The following table reports calculated energy above the bulk, electron affinity and minimum direct gap for 10 sheets that contain iodine, obtained with r2SCAN+D3(BJ) in GPAW.

```
crystal,form,energy above the bulk (J/m²),electron affinity (eV),minimum direct gap (eV)
YSbI6,single layer,0.171,3.5,3.0
BiIO,2 layers,0.275,4.7,2.3
MgZnI4,single layer,0.196,4.0,2.8
CdI2,3 layers,0.197,3.9,2.9
BiSbI6,single layer,0.168,3.8,2.7
MgI2,2 layers,0.192,2.4,4.7
CuI,2 layers,0.302,2.5,2.3
BiSbS2I2,2 layers,0.387,3.9,2.0
Mg4I5Br3,2 layers,0.185,2.4,4.4
HgI2,2 layers,0.200,4.4,1.9
```

- In general, the minimum direct gap decreases as the electron affinity increases, so that a larger electron affinity mostly goes with a smaller minimum direct gap.
- For CdI2 and CuI the trend is reversed: CdI2 has the larger electron affinity of the two (3.9 eV against 2.5 eV), while its minimum direct gap is larger (2.9 eV against 2.3 eV).
- Separating the 3 crystals that contain magnesium from the rest gives mean values of the electron affinity of 2.9 eV and 3.8 eV, respectively.